The electron affinity, minimum direct gap and ionisation energy of films with (001) faces that contain nitrogen

The table below lists the electron affinity, minimum direct gap and ionisation energy of 14 films with (001) faces that contain nitrogen, all calculated at the r2SCAN level with VASP. The crystal structures had previously been relaxed with PBEsol.

```
crystal        crystal structure                     film  electron affinity (eV)  minimum direct gap (eV)  ionisation energy (eV)
ScN(001)               rock salt                    9.0 Å                    3.25                    0.379                   3.629
Sc2GaN3(001)              I4/mmm                   13.2 Å                    2.91                    0.660                   3.572
YScInN3(001)                   –   10 Å, Y at the surface                    2.05                    0.808                   2.860
Ta2SbN5(001)                   –  10 Å, Sb at the surface                    4.42                    0.864                   5.197
Sc2InN3(001)                   –  10 Å, Sc at the surface                    2.85                    0.960                   3.815
Li4HN(001)                     –  10 Å, Li at the surface                    1.22                    1.419                   2.422
Li3AgHN(001)                   –  10 Å, Ag at the surface                    3.35                    1.448                   4.774
Ta3N5(001)                     –  10 Å, Ta at the surface                    3.31                    1.717                   4.842
TiMoN2O2(001)               C2/m                   18.9 Å                    5.02                    1.873                   6.613
AlGaInN3(001)               P2_1                    9.8 Å                    4.30                    2.047                   6.340
AlNO4(001)                  P2_1                    7.9 Å                    6.49                    2.102                   8.592
GaN(001)               rock salt                   12.7 Å                    4.17                    2.227                   4.794
TaNO(001)                   C2/m                    6.4 Å                    3.94                    2.372                   6.237
AlN(001)               rock salt                   12.2 Å                    1.08                    3.846                   4.922
```

In most cases, the crystal with the higher ionisation energy of a given pair is also the one with the larger electron affinity. Compare AlN(001) with ScN(001). With 4.922 eV against 3.629 eV, AlN(001) has a higher ionisation energy, yet its electron affinity of 1.08 eV is smaller than the 3.25 eV of ScN(001). The extremes of ionisation energy are found in AlNO4(001) (8.592 eV) and Li4HN(001) (2.422 eV). With ionisation energies of 4.842 eV and 4.922 eV, Ta3N5(001) and AlN(001) are hardly distinguishable in this respect, yet the electron affinity is 3.31 eV for the one and 1.08 eV for the other.